### A survey of crystals that contain iron: computed density, mean nearest-neighbour distance and formation energy

For 11 crystals that contain iron, the density, mean nearest-neighbour distance and formation energy listed in the table are results of calculations carried out with UPET at the PET-OMat-S level. Whether all of these crystals can be made is not something calculations of this kind can settle, and some of them exist only on paper.

```
crystal              density (g/cm³)  mean nearest-neighbour distance (Å)  formation energy (eV/atom)
Fe4CoNi2Pd (Amm2)               8.78                                 2.51                      0.0194
MnFe3Co2 (Cmmm)                 8.30                                 2.45                      0.0132
Fe2NiPd (Pmm2)                  9.13                                 2.56                     −0.0019
Fe3Co (Cmmm)                    8.20                                 2.45                     −0.0096
Fe5Ni2Pd2Pt (P4mm)             10.63                                 2.57                     −0.0750
MnAl2FeSn2 (P-4m2)              6.46                                 2.60                     −0.0807
Mn2Zn4FePt (Pmmm)               9.34                                 2.66                     −0.1268
Nb2FeCo3 (P6_3/mmc)             9.06                                 2.51                     −0.1501
MnFePd6 (Fm-3m)                10.46                                 2.76                     −0.1826
MnAlFeAs (P2_1)                 6.76                                 2.37                     −0.2091
MnFe7B4 (Cmm2)                  7.48                                 2.15                     −0.3081
```

The formation energies do not follow the densities in any recognisable way across these crystals. At one end of the range of formation energies stands Fe4CoNi2Pd with 0.0194 eV/atom, at the other MnFe7B4 with −0.3081 eV/atom. A mean formation energy of −0.0192 eV/atom is found for the 3 crystals that contain nickel, whereas the others reach an average of −0.1317 eV/atom. A similar density does not guarantee a similar formation energy: Fe2NiPd and Nb2FeCo3, with 9.13 g/cm³ and 9.06 g/cm³, have formation energies of −0.0019 eV/atom and −0.1501 eV/atom.